This table gives 7 crystals that contain tungsten with their minimum optical phonon frequency, volume per atom and maximum zone-centre phonon frequency without LO shift, calculated in UPET with PET-OMat-S. Mean atomic mass is not a calculated result. It follows from the formula.

| crystal | min. optical phonon at Γ (cm⁻¹) | mean atomic mass (u) | volume per atom (Å³) | max. phonon at Γ, no LO shift (cm⁻¹) |
|---|---|---|---|---|
| WMoO6 (P4/n) | -90.38 | 46.97 | 14.1 | 983 |
| HfWO5 (Pmc2_1) | 57.05 | 63.19 | 17.8 | 968 |
| Ti2TaAl8W (Imm2) | 100.49 | 56.37 | 15.8 | 349 |
| TaWN2 (P-6m2) | 117.17 | 98.20 | 10.7 | 509 |
| W2N (I4_1/amd) | 100.73 | 127.23 | 12.3 | 510 |
| TaWMo2P4 (Pmm2) | 72.94 | 85.07 | 14.9 | 431 |
| Co3WSi8 (Cmmm) | -158.36 | 48.78 | 13.9 | 372 |

Of all entries, WMoO6 has the highest maximum zone-centre phonon frequency without LO shift, 983 cm⁻¹, and Ti2TaAl8W the lowest maximum zone-centre phonon frequency without LO shift, 349 cm⁻¹. No clear relation between maximum zone-centre phonon frequency without LO shift and minimum optical phonon frequency shows in this table. The 3 crystals that contain tantalum have a mean maximum zone-centre phonon frequency without LO shift of 430 cm⁻¹, the rest 708 cm⁻¹.

Where the table lists a negative frequency, the mode is imaginary, and the structure is not stable in this form.